## Mean nearest-neighbour distance, refractive index at 589 nm and extinction coefficient at 193 nm of crystals that contain zinc

This table covers 10 crystals that contain zinc. Its columns give the mean nearest-neighbour distance, refractive index at 589 nm and extinction coefficient at 193 nm. The numbers come from r2SCAN calculations run in VASP 6.6.1. One column is different from the others. The mean atomic mass comes from the formula, not from the calculations.

| crystal | mean nearest-neighbour distance (Å) | mean atomic mass (u) | refractive index at 589 nm | extinction coefficient at 193 nm |
|---|---|---|---|---|
| Zn3PbSe4 (Pm-3m) | 2.786 | 89.90 | 4.349 | 1.93 |
| ZnBePb2As4 (I-42m) | 2.418 | 98.56 | 3.500 | 2.32 |
| Zn3Hg2TeS4 (R3m) | 2.418 | 85.32 | 2.830 | 1.96 |
| ZnCu2GeSe4 (I-42m) | 2.406 | 72.62 | 2.725 | 1.70 |
| ZnWSe4 (Pnc2) | 2.493 | 94.18 | 2.416 | 1.53 |
| ZnCdW2Se8 (P2) | 2.501 | 98.10 | 2.317 | 1.46 |
| ZnCN2 (R-3m) | 1.465 | 26.35 | 2.270 | 1.33 |
| Mg3ZnSe2S2 (Pm) | 2.423 | 45.04 | 2.261 | 1.72 |
| Zn2GeO4 (I-42d) | 1.821 | 38.20 | 1.957 | 0.36 |
| Zn2SiO4 (I-42d) | 1.732 | 31.83 | 1.792 | 0.27 |

A pattern appears when we sort by extinction coefficient at 193 nm. As the extinction coefficient at 193 nm becomes higher, the refractive index at 589 nm mostly becomes higher. Some crystals may break the pattern. Be careful with this trend. For Mg3ZnSe2S2, the extinction coefficient at 193 nm is 1.72 and the refractive index at 589 nm is 2.261. For ZnWSe4, the extinction coefficient at 193 nm is 1.53 and the refractive index at 589 nm is 2.416. Here the higher extinction coefficient at 193 nm comes with a refractive index at 589 nm that is lower. A similar extinction coefficient at 193 nm does not mean a similar refractive index at 589 nm. Zn3PbSe4 has 1.93 and Zn3Hg2TeS4 has 1.96. Yet their refractive index at 589 nm values are 4.349 and 2.830.

A calculation does not prove that a crystal can be made. Some of these crystals exist only on paper.